# A table of maximum zone-centre phonon frequency without LO shift, elastic constant C13, elastic constant C12 and elastic constant C33 for crystals that contain silver

Collected here are 11 crystals that contain silver together with their maximum zone-centre phonon frequency without LO shift, elastic constant C13, elastic constant C12 and elastic constant C33, as calculated in MACE 0.3.16 with MACE-MPA-0.

```
crystal     structure  max. phonon at Γ, no LO shift (cm⁻¹)  C13 (GPa)  C12 (GPa)  C33 (GPa)
AgPt2BiO4      I4/mmm                                579.14     102.51      140.6     411.61
Ag2HgO2        I4/mmm                                494.29      77.22       41.8     158.79
Li4AlAgPt2       R-3m                                458.07      32.04       64.1     130.10
Li4ZnAg2Si        R3m                                376.39      17.81       29.2     107.02
ZrAg2WS6           R3                                413.22      40.28       52.0      96.59
In5Cu6Ag         P3m1                                203.01      55.97       57.7      86.18
In4NiAg          I422                                165.58      41.65       51.9      81.36
Sc2CuAgS4         I-4                                324.22      57.16       52.6      73.55
AgGaS2          I-42d                                324.78      49.29       52.8      66.54
In2Ag3Sn       P4/mmm                                102.98      50.43       45.8      63.87
Zn2AlAgTe4      I-42m                                286.43      34.66       33.9      54.43
```

Among these crystals, In2Ag3Sn has the lowest maximum zone-centre phonon frequency without LO shift, 102.98 cm⁻¹, and AgPt2BiO4 the highest, 579.14 cm⁻¹. The elastic constant C33 and the maximum zone-centre phonon frequency without LO shift largely go together: a higher elastic constant C33 usually comes with a higher maximum zone-centre phonon frequency without LO shift.

One exception is In5Cu6Ag, which has a higher elastic constant C33 than AgGaS2 (86.18 GPa against 66.54 GPa) but a lower maximum zone-centre phonon frequency without LO shift (203.01 cm⁻¹ against 324.78 cm⁻¹). Averaged over the 3 crystals that contain indium, the maximum zone-centre phonon frequency without LO shift comes to 157.19 cm⁻¹. For the remaining crystals the mean is 407.07 cm⁻¹.